We report the density and lattice parameter c of 7 crystals of space group Ima2, calculated at the Stillinger-Weber level with LAMMPS.

```
crystal	density (g/cm³)	c (Å)
CdHgSeS	6.7	11.934
Cd3HgTe3S	6.3	12.627
CdHgS2	6.3	11.692
ZnCdTeSe	5.7	12.141
ZnCd3SeS3	4.9	11.584
Zn2SeS	4.7	11.101
CdZnS2	4.5	11.283
```

With 12.627 Å, the lattice parameter c of Cd3HgTe3S is the largest in the set. At the other end, Zn2SeS has 11.101 Å. In general, lattice parameter c and density rise together in this set. An exception is Cd3HgTe3S, whose lattice parameter c of 12.627 Å exceeds that of CdHgSeS (11.934 Å), yet whose density (6.3 g/cm³) is lower than that of CdHgSeS (6.7 g/cm³). Among the 4 crystals that contain zinc, the mean lattice parameter c is 11.527 Å. For all others it is 12.084 Å. These results do not establish that every crystal listed can be made, and some are known only from calculations.